## Calculated values for crystals of space group P3m1 that contain silicon, elastic constant C33 and lattice parameter a

Using PET-MAD-S 1.6 in UPET 0.3.1, we computed the elastic constant C33 and lattice parameter a of 10 crystals of space group P3m1 that contain silicon. The table summarizes what came out.

```
crystal    C33 (GPa)   a (Å)
SiPb3           60.7  4.6067
CdSiBi2         61.7  4.6037
CdSiSb2         83.6  4.4380
CdSiAs2        123.1  4.1001
Si4Ge7Sn       156.7  3.9934
HfMoSi         247.8  3.3359
ZrTa2SiC4      289.0  3.3999
Si6SnC9        293.9  2.9754
Si7PbC8        450.4  3.1545
TaSi5C6        487.9  3.1238
```

Of the crystals listed, TaSi5C6 has the highest elastic constant C33 (487.9 GPa) and SiPb3 has the lowest elastic constant C33 (60.7 GPa). In most rows, a larger lattice parameter a is paired with a lower elastic constant C33. Treat this as a tendency, not a rule. ZrTa2SiC4 and HfMoSi go against this tendency. The lattice parameter a of ZrTa2SiC4 (3.3999 Å) is larger than that of HfMoSi (3.3359 Å), yet its elastic constant C33 (289.0 GPa) is higher than the elastic constant C33 of HfMoSi (247.8 GPa). Take CdSiAs2 123.1 GPa, CdSiSb2 83.6 GPa, CdSiBi2 61.7 GPa. Here one element steps down its group each time, and the elastic constant C33 goes down every time. For the 4 crystals that contain carbon, the mean elastic constant C33 comes to 380.3 GPa. For all others it comes to 122.3 GPa.